The table lists the elastic constant C33 and maximum zone-centre phonon frequency without LO shift of 13 crystals that contain beryllium, calculated with PBEsol in Quantum ESPRESSO.

```
crystal    structure  C33 (GPa)  max. phonon at Γ, no LO shift (cm⁻¹)
BeGeN2         I-42d     343.64                                   762
Be2CdN2        P-3m1     333.66                                   670
MgBeO2          P3m1     301.60                                   847
BeH2          rutile     256.66                                  1751
BeSe        wurtzite     182.20                                   565
Be5CdSe6        P3m1     172.36                                   563
MgBeSe2         R-3m     164.85                                   423
BeCdSeS          R3m     143.62                                   582
ZnBeS2         I-42d     125.46                                   572
ZnBeTe2         P3m1     122.11                                   466
BeMoO4           I-4     105.93                                  1047
ZnBeHgTe3       P3m1     100.61                                   463
BeH2          P3_121      88.07                                  2043
```

The highest elastic constant C33 in the table is found for BeGeN2 (343.64 GPa), the lowest for BeH2 (P3_121) (88.07 GPa). For the crystals listed, the maximum zone-centre phonon frequency without LO shift shows no clear dependence on the elastic constant C33. Averaged over the 3 crystals that contain zinc, the elastic constant C33 is 116.06 GPa. For the remaining crystals the average is 209.26 GPa.